**A table of calculated degree of spin polarisation near the Fermi level, density of states near the Fermi level and Fermi velocity for crystals of two elements**

We calculated the degree of spin polarisation near the Fermi level, density of states near the Fermi level and Fermi velocity of 13 crystals of two elements with vdW-DF-cx, using VASP, and collected the results in the table below.

```
crystal,degree of spin polarisation (%),DOS within 0.2 eV of the Fermi level (states/eV per atom),mean Fermi velocity (×10⁵ m/s)
FeCo (Cmmm),65,0.928,3.405
FePd (P4/mmm),59,0.647,4.588
AlFe (CsCl type),72,1.087,3.178
FePd (R-3m),68,0.864,3.788
MnAl2 (fluorite),38,0.823,4.258
MnAl (CsCl type),83,1.034,2.637
TiAg (CsCl type),0,0.985,2.872
MnCo (Cmmm),6,1.616,2.527
CoRu (Cmmm),21,1.645,3.191
FePt (CsCl type),82,1.400,3.145
MnB2 (P6/mmm),1,0.322,4.766
CoO (rock salt),68,2.045,1.361
TiCo (CsCl type),9,1.154,3.227
```

The extremes of the degree of spin polarisation near the Fermi level were 83 % for MnAl and 0 % for TiAg. The values gave no indication of a clear link between the Fermi velocity and the degree of spin polarisation near the Fermi level. A close match in Fermi velocity between AlFe (3.178 ×10⁵ m/s) and TiCo (3.227 ×10⁵ m/s) was not reflected in the degree of spin polarisation near the Fermi level, which was 72 % and 9 %, respectively.